Summary of maximum gap near the Fermi level, distance to the site's neighbours and change in volume per atom in point defects in crystals that contain nitrogen

Here we give calculated maximum gap near the Fermi level, distance to the site's neighbours and change in volume per atom for 7 point defects in crystals that contain nitrogen. All values come from PBEsol runs in Quantum ESPRESSO.

```
crystal    crystal structure                      defect  max. gap near the Fermi level (eV)  mean distance to neighbours (Å)  change in volume (%)
AlB2N3                 I-4m2  Si-doped, cell of 30 atoms                                3.01                            1.751                -0.686
GaAlN2                  P3m1                     6.25% O                                2.30                            1.967                 1.111
AlGa2N3                 Immm                     16.7% C                                0.30                            2.103                 2.225
YSc2In2N5                R3m                    16.7% Zr                                0.55                            2.245                 0.306
TiSiN2O                   Cc                    16.7% Cl                                2.31                            2.291                 2.266
GaN                 wurtzite  Se-doped, cell of 36 atoms                                1.52                            2.347                 5.226
YSc2InN4                Pmmm   S-doped, cell of 32 atoms                                0.74                            2.499                 3.068
```

Broadly, a larger distance to the site's neighbours goes with a larger change in volume per atom in this set. YSc2In2N5 with 16.7% Zr runs against this trend: its distance to the site's neighbours is larger than that of GaAlN2 with 6.25% O (2.245 Å against 1.967 Å), yet its change in volume per atom, at 0.306 %, is smaller than the 1.111 % of GaAlN2 with 6.25% O. Averaged over the 3 entries that contain aluminium, the distance to the site's neighbours is 1.940 Å. For the rest it is 2.345 Å. In this set, the distance to the site's neighbours is largest for S-doped YSc2InN4 (2.499 Å) and smallest for Si-doped AlB2N3 (1.751 Å).